Results for films with (001) faces that contain oxygen: mean nearest-neighbour distance and surface energy

Using LAMMPS and rigid-ion Morse, we obtained the mean nearest-neighbour distance and surface energy of 19 films with (001) faces that contain oxygen, listed in the table that follows.

| crystal | crystal structure | film | mean nearest-neighbour distance (Å) | surface energy (J/m²) |
|---|---|---|---|---|
| GeO2(001) | P4_2/mnm | 4.4 Å | 1.745 | 2.8 |
| ZrO2(001) | P2_1/c | 7.8 Å | 2.052 | 2.5 |
| SnO2(001) | Pa-3 | 10.3 Å | 2.016 | 2.3 |
| ScAlO3(001) | Pnma | 7.5 Å | 1.919 | 2.3 |
| LiFeO2(001) | I4_1/amd | 4.1 Å | 2.003 | 2.2 |
| SiGeO4(001) | P2_1/c | 9.4 Å | 1.729 | 2.1 |
| Mg4ZnO5(001) | Immm | 7.4 Å | 2.061 | 2.0 |
| LiAlO2(001) | P4_12_12 | 6.3 Å | 1.728 | 2.0 |
| MgZn2O3(001) | Immm | 13.5 Å | 2.051 | 2.0 |
| SrZrO3(001) | Pnma | 11.5 Å | 2.163 | 1.9 |
| Mg2ZnO3(001) | C2/m | 5.7 Å | 1.992 | 1.6 |
| MgSiO3(001) | C2/c | 5.0 Å | 1.663 | 1.5 |
| ZrGeO4(001) | I4_1/a | 13.2 Å | 1.808 | 1.5 |
| TiO2(001) | I4_1/amd | 12.0 Å | 1.920 | 1.3 |
| MgO(001) | rock salt | 6.2 Å | 2.115 | 1.1 |
| CoO(001) | rock salt | 4.2 Å | 2.122 | 1.0 |
| Li2O(001) | Pnma | 5.8 Å | 1.935 | 0.8 |
| GeSnO4(001) | I4_1/a | 10.9 Å | 1.821 | 0.8 |
| Sr2TiO4(001) | I4/mmm | 6.3 Å | 2.183 | 0.7 |

Knowing the mean nearest-neighbour distance of a crystal in this set says little about its surface energy. ScAlO3(001) (1.919 Å) and TiO2(001) (1.920 Å) match closely in mean nearest-neighbour distance. Their surface energy, however, is 2.3 J/m² and 1.3 J/m², respectively. At the top end of the mean nearest-neighbour distance values sits Sr2TiO4(001) with 2.183 Å. At the bottom end is MgSiO3(001) with 1.663 Å.